Below are the ionisation energy, electron affinity and band gap of 8 films with (11-20) faces that contain antimony, each obtained from an HSE06@PBE calculation in GPAW. Structures: relaxed with LDA before these calculations.

| crystal | crystal structure | film | ionisation energy (eV) | electron affinity (eV) | band gap (eV) |
|---|---|---|---|---|---|
| GaBSbAs(11-20) | R3m | 7.6 Å | 5.099 | 3.954 | 1.15 |
| InAlSb2(11-20) | R3m | 11.1 Å | 4.945 | 3.918 | 1.03 |
| AlGa2Sb3(11-20) | P3m1 | 8.6 Å | 4.926 | 3.799 | 1.13 |
| GaAlSb2(11-20) | R3m | 8.6 Å | 4.937 | 3.793 | 1.14 |
| Al2Ga2In2SbAs5(11-20) | – | 8 Å, Sb at the surface | 5.310 | 3.739 | 1.57 |
| Li3Sb(11-20) | P6_3/mmc | 11.4 Å | 4.521 | 3.346 | 1.17 |
| LiZnSb(11-20) | P6_3mc | 4.3 Å | 4.497 | 3.110 | 1.39 |
| BaCa2Sb2(11-20) | P-3m1 | 10.2 Å | 4.072 | 2.208 | 1.86 |

A larger band gap mostly goes with a smaller electron affinity in this table. One case against the trend: for GaBSbAs(11-20) the band gap is 1.15 eV and the electron affinity is 3.954 eV, for AlGa2Sb3(11-20) the band gap is 1.13 eV and the electron affinity is 3.799 eV. The larger band gap here comes with the larger electron affinity. Range of the band gap: from 1.03 eV for InAlSb2(11-20) to 1.86 eV for BaCa2Sb2(11-20).